The table lists the volume per atom and shear modulus of 17 crystals that contain tellurium, all calculated with PBE+D3 in SIESTA 5.4.2.

| crystal | structure | volume per atom (Å³) | shear modulus (GPa) |
|---|---|---|---|
| Zn4TeSe3 | P-43m | 24.04 | 23.5 |
| LiInTe2 | I-42d | 32.89 | 13.2 |
| Mg4TeSe3 | P-43m | 28.07 | 14.4 |
| MgTe | rock salt | 26.33 | 36.9 |
| Zn2TeSe | P3m1 | 26.42 | 20.7 |
| LiGaTe2 | I-42d | 29.98 | 15.6 |
| CdTe | zinc blende | 35.30 | 10.1 |
| ZnHg2Te3 | Imm2 | 33.18 | 14.2 |
| K2Ag2TeSe | P4mm | 28.31 | 10.9 |
| CdTe | wurtzite | 34.98 | 9.3 |
| MgTe | zinc blende | 33.74 | 11.1 |
| Sb2TeSeS | R3m | 28.13 | 24.6 |
| ZnCu2GeTe4 | I-42m | 27.41 | 21.9 |
| Ga2CdTe4 | I-4 | 32.52 | 15.7 |
| Cd4TeSe3 | P-43m | 29.73 | 9.4 |
| Na2Ag2TeSe | P4mm | 23.40 | 16.8 |
| ZnTe | zinc blende | 29.28 | 17.4 |

On the whole, the volume per atom falls as the shear modulus rises: where the shear modulus is higher, the volume per atom is mostly smaller. Sb2TeSeS and Na2Ag2TeSe run against this trend: Sb2TeSeS has the higher shear modulus (24.6 GPa against 16.8 GPa), yet its volume per atom is larger, 28.13 Å³ against 23.40 Å³.

Averaged over the 4 crystals that contain cadmium, the shear modulus comes to 11.1 GPa, compared with 18.6 GPa for the rest. MgTe (rock salt) has the highest shear modulus in the table, 36.9 GPa, and CdTe (wurtzite) the lowest, 9.3 GPa.